We list 11 crystals of space group P4/mmm in the table below. Each row shows the maximum atomic spin moment and density of states near the Fermi level of one crystal. These values were computed with RPBE in GPAW. The geometries come from an earlier relaxation with PBE, a separate method.

\begin{tabular}{lrr}
\hline
crystal & max. spin moment of an atom (μB) & DOS within 0.2 eV of the Fermi level (states/eV per atom) \\
\hline
MnCdO2 & 4.4 & 0.107 \\
Ba2TaFeO6 & 3.6 & 0.227 \\
Ba2TaRuO6 & 0.8 & 0.288 \\
Sr2TiCrO6 & 1.8 & 0.321 \\
La2AlFeO6 & 3.1 & 0.358 \\
CaOsTeO2 & 0.0 & 0.472 \\
Fe4Co3Pt & 2.8 & 0.848 \\
CdCoO2 & 2.5 & 0.907 \\
Fe4Co3Ni & 2.8 & 1.007 \\
Fe2PtRu & 3.0 & 1.545 \\
Fe2NiRu & 2.8 & 1.621 \\
\hline
\end{tabular}

Fe2NiRu has the highest density of states near the Fermi level in the table, at 1.621 states/eV per atom. MnCdO2 has the lowest, at 0.107 states/eV per atom. Sorting these crystals by density of states near the Fermi level gives no clear pattern in the maximum atomic spin moment. Of the crystals in the table, 7 contain oxygen. For these, the density of states near the Fermi level averages 0.383 states/eV per atom. For the rest, it averages 1.255 states/eV per atom.